Crystals of space group P4/mmm and their calculated elastic constant C13 and density

The table lists the elastic constant C13 and density of 6 crystals of space group P4/mmm, as calculated with PET-OMAD-S+D3(BJ) in UPET. The column of mean atomic masses is taken from the formulas and does not stem from the calculations.

| crystal | C13 (GPa) | density (g/cm³) | mean atomic mass (u) |
|---|---|---|---|
| SrCaAsBr | 4 | 4.3 | 70.6 |
| Rb2GeSnBr6 | 7 | 4.2 | 84.2 |
| CsRbSn2Cl6 | 7 | 3.5 | 66.8 |
| NaLiCl2 | 13 | 2.3 | 25.2 |
| SrCaPBr | 14 | 3.8 | 59.6 |
| ScInN2 | 123 | 6.7 | 46.9 |

- Crystals with a higher mean atomic mass tend to have a lower elastic constant C13.
- This tendency is not followed by Rb2GeSnBr6 and SrCaAsBr. Although Rb2GeSnBr6 has the higher mean atomic mass (84.2 u against 70.6 u), its elastic constant C13 is higher (7 GPa against 4 GPa).
- The elastic constant C13 ranges from 4 GPa for SrCaAsBr to 123 GPa for ScInN2.

Calculations of this kind do not show whether all of these crystals can be made. Some of them exist only on paper.